Change in volume per atom and distance to the site's neighbours of point defects in crystals that contain cadmium, calculated values

Using MACE 0.3.16 at the MACE-MPA-0 level, I obtained the change in volume per atom and distance to the site's neighbours of 15 point defects in crystals that contain cadmium, as listed below.

| crystal | crystal structure | defect | change in volume (%) | mean distance to neighbours (Å) |
|---|---|---|---|---|
| CdSiTeC | R3m | Al-doped, cell of 28 atoms | -2.101 | 1.99 |
| Zn3Cd3SeS5 | P3m1 | Bi-doped, cell of 36 atoms | 2.106 | 2.81 |
| CdCuO2 | P3m1 | 12.5% Fe | 1.532 | 1.95 |
| Cd3Hg2Te5 | R3m | As-doped, cell of 30 atoms | -1.777 | 2.64 |
| CdGeP2 | I-42d | As-doped, cell of 32 atoms | 0.480 | 2.39 |
| CdTe | wurtzite | 12.5% Mn, +1.6% biaxial strain in the (0001) plane | -0.673 | 2.77 |
| Sc2CdS4 | spinel | Cu-doped, cell of 28 atoms | -2.543 | 2.39 |
| Zn2Cd2SeS3 | P3m1 | 8.33% P | 0.453 | 2.43 |
| Zn2CdCuO4 | P3m1 | 25% F | 9.202 | 2.49 |
| MgZnCdS3 | P3m1 | Hg-doped, cell of 36 atoms | 0.212 | 2.56 |
| Cd3Hg3Te2SeS3 | P31m | Au-doped, cell of 36 atoms | -0.860 | 2.67 |
| CdHgS2 | R3m | Al-doped, cell of 28 atoms | -1.863 | 2.30 |
| ZnCd2Hg2Te5 | R3m | 20% Sb | -0.032 | 2.77 |
| CdPbTe2 | R-3m | 25% Al | -1.545 | 2.97 |
| CdS | rock salt | 12.5% Sb | 1.882 | 2.78 |

In this table I find no clear relation between the change in volume per atom and the distance to the site's neighbours. Averaged over the 5 crystals that contain zinc, the change in volume per atom is 2.388 %. The remaining crystals average -0.747 %.